A table of change in volume per atom and maximum atomic spin moment for point defects in crystals that contain gallium

For 8 point defects in crystals that contain gallium, the table gives the change in volume per atom and maximum atomic spin moment. These are calculated values, obtained with PBEsol in Quantum ESPRESSO.

| crystal | crystal structure | defect | change in volume (%) | max. spin moment of an atom (μB) |
|---|---|---|---|---|
| GaN | wurtzite | Mn-doped, cell of 36 atoms | 0.195 | 3.05 |
| Al5GaN6 | P31m | 6.67% Cd | 2.510 | 0.15 |
| AlGa2InO6 | R3 | Pb-doped, cell of 40 atoms | 1.235 | 0.14 |
| InGaZnO4 | R3m | Hg-doped, cell of 28 atoms | 3.442 | 0.19 |
| MgGaInO4 | R3m | 6.25% N | 0.811 | 0.50 |
| AlGa5N6 | R3 | 20% Fe | 0.279 | 3.44 |
| ScGa2InO6 | R3 | Pb-doped, cell of 40 atoms | 1.465 | 0.13 |
| Sc2GaInO6 | R3 | Ge-doped, cell of 40 atoms | 0.844 | 0.18 |

In this table, Hg-doped InGaZnO4 has the largest change in volume per atom, at 3.442 %, and Mn-doped GaN the smallest, at 0.195 %. As a rule, the maximum atomic spin moment is smaller where the change in volume per atom is larger, with some exceptions. The trend does not hold for Hg-doped InGaZnO4 and Pb-doped AlGa2InO6. With 3.442 % against 1.235 %, Hg-doped InGaZnO4 has the larger change in volume per atom, and still its maximum atomic spin moment, at 0.19 μB, is larger than that of Pb-doped AlGa2InO6, at 0.14 μB.